Band gap and ionisation energy for a set of films that contain silver

The band gap and ionisation energy in the following table are calculated values. They were obtained with LDA in GPAW for 17 films that contain silver.

<table>
<tr><th>crystal</th><th>crystal structure</th><th>film</th><th>band gap (eV)</th><th>ionisation energy (eV)</th></tr>
<tr><td>KNa2AgH4(110)</td><td>–</td><td>10 Å, Ag at the surface</td><td>0.96</td><td>4.3</td></tr>
<tr><td>AgInTe2(110)</td><td>I-42d</td><td>6.7 Å</td><td>0.67</td><td>5.4</td></tr>
<tr><td>Ag2O(111)</td><td>–</td><td>8 Å, O at the surface</td><td>0.62</td><td>5.4</td></tr>
<tr><td>NaAg2SbS4(100)</td><td>I-42m</td><td>6.1 Å</td><td>1.29</td><td>5.4</td></tr>
<tr><td>Ag6SeO2(111)</td><td>–</td><td>8 Å, Se at the surface</td><td>0.96</td><td>5.5</td></tr>
<tr><td>InAgAsI(11-20)</td><td>R3m</td><td>8.6 Å</td><td>1.22</td><td>5.5</td></tr>
<tr><td>AlAgTe2(110)</td><td>I-42d</td><td>8.8 Å</td><td>1.33</td><td>5.5</td></tr>
<tr><td>Ag2HgSiTe4(100)</td><td>I-42m</td><td>15.5 Å</td><td>0.69</td><td>5.6</td></tr>
<tr><td>Ag6SO2(111)</td><td>–</td><td>8 Å, S at the surface</td><td>1.00</td><td>5.6</td></tr>
<tr><td>LiAgS(100)</td><td>Cmcm</td><td>4.5 Å</td><td>2.26</td><td>5.7</td></tr>
<tr><td>Cu3AgO2(110)</td><td>Cmce</td><td>8.7 Å</td><td>0.21</td><td>5.8</td></tr>
<tr><td>Ag3AuS2(0001)</td><td>R32</td><td>11.0 Å</td><td>0.70</td><td>5.8</td></tr>
<tr><td>BeGaAgS3(100)</td><td>P-1</td><td>9.7 Å</td><td>0.60</td><td>6.0</td></tr>
<tr><td>AgGaS2(110)</td><td>I-42d</td><td>5.9 Å</td><td>1.64</td><td>6.2</td></tr>
<tr><td>RbAgF2(001)</td><td>–</td><td>11 Å, Ag at the surface</td><td>1.63</td><td>6.8</td></tr>
<tr><td>CsAg2Cl3(110)</td><td>–</td><td>8 Å, Ag at the surface</td><td>0.45</td><td>7.2</td></tr>
<tr><td>CsAgGeCl6(111)</td><td>–</td><td>11 Å, Ag at the surface</td><td>1.39</td><td>7.4</td></tr>
</table>

No clear connection between the band gap and the ionisation energy can be seen in this table. Of all crystals in the table, CsAgGeCl6(111) has the highest ionisation energy (7.4 eV), and KNa2AgH4(110) has the lowest ionisation energy (4.3 eV).